### Results for crystals that contain oxygen: formation energy and volume per atom

Here you find 11 crystals that contain oxygen. For each of them, the formation energy and volume per atom were calculated with SevenNet-l3i5 in SevenNet, and the table shows the results.

| crystal | structure | formation energy (eV/atom) | volume per atom (Å³) |
|---|---|---|---|
| LuYO3 | P3m1 | −3.54 | 13.330 |
| LuYO3 | R-3c | −3.46 | 14.103 |
| Ce3HfO8 | P4/mmm | −3.42 | 12.873 |
| Y2O3 | Pccn | −3.38 | 15.146 |
| LaYAl2O6 | R32 | −3.29 | 10.819 |
| ZrO2 | fluorite | −3.28 | 11.377 |
| Sr3Zr2HfO9 | P4/mmm | −3.25 | 14.592 |
| Sr2AlO4 | I4/mmm | −2.67 | 13.201 |
| Hf2Pb3O7 | I4/mmm | −2.27 | 15.220 |
| SiPbO4 | F-43m | −1.50 | 25.092 |
| CuO | zinc blende | −0.42 | 11.681 |

The volume per atom does not follow the formation energy in any clear way here.